Computed reflectances at 589 nm for a set of crystals that contain sulfur

What follows is a table of reflectances at 589 nm for 8 crystals that contain sulfur, computed with VASP 6.6.1 at the r2SCAN (shifted to the G0W0@r2SCAN gap) level. The mean atomic mass in the table is not a result of the calculations but follows directly from the chemical formula.

| crystal | structure | mean atomic mass (u) | reflectance at 589 nm (%) |
|---|---|---|---|
| ZnS | P6_3mc | 48.7 | 16.01 |
| CuBS2 | I-42d | 34.6 | 23.64 |
| CuBSeS | I2_12_12_1 | 46.3 | 25.68 |
| Mg4GaInAg2S8 | Amm2 | 47.1 | 14.18 |
| Mg2InAgS4 | I-42m | 49.9 | 14.35 |
| CaWS4 | I4_1/a | 58.7 | 23.43 |
| CuBSeS | P-4 | 46.3 | 25.55 |
| Mg2GaAgS4 | I-42m | 44.3 | 13.95 |

No clear trend connects the reflectance at 589 nm with the mean atomic mass here. Although the reflectance at 589 nm of CuBS2 is close to that of CaWS4, at 23.64 % compared with 23.43 %, the two crystals have clearly different mean atomic masses, 34.6 u for CuBS2 and 58.7 u for CaWS4.